**Films that contain scandium: surface energy, band gap, density of states near the Fermi level and mean nearest-neighbour distance**

Calculations with r2SCAN in VASP provide the surface energy, band gap, density of states near the Fermi level and mean nearest-neighbour distance of 9 films that contain scandium, which are given in the table below.

```
crystal	crystal structure	film	surface energy (J/m²)	band gap (eV)	DOS within 0.2 eV of the Fermi level (states/eV per atom)	mean nearest-neighbour distance (Å)
Sc3CoC4(100)	Immm	3.4 Å	2.03	0.00	0.848	1.773
ScCd3(0001)	P6_3/mmc	12.0 Å	0.85	0.00	0.511	3.025
ScTi2N3(010)	Immm	8.6 Å	1.39	0.00	0.333	2.079
Sc3Al(0001)	P6_3/mmc	5.0 Å	1.36	0.00	1.439	2.969
ScZn(110)	CsCl type	14.0 Å	1.46	0.00	0.967	2.869
ScInAu2(110)	Heusler	9.5 Å	1.04	0.00	0.554	2.886
ScAgGe(10-10)	P-62m	13.8 Å	1.43	0.00	0.380	2.689
ScTaN2(11-20)	P6_3/mmc	4.6 Å	2.95	0.00	0.421	2.021
Sc2Al(10-10)	P6_3/mmc	4.2 Å	1.55	0.00	1.139	2.849
```

- In general, a higher surface energy goes together with a smaller mean nearest-neighbour distance.
- ScZn(110) and ScTi2N3(010) form an exception: with surface energy values of 1.46 J/m² and 1.39 J/m², the mean nearest-neighbour distance of ScZn(110) (2.869 Å) is larger than that of ScTi2N3(010) (2.079 Å).
- The surface energy ranges from 0.85 J/m² for ScCd3(0001) to 2.95 J/m² for ScTaN2(11-20).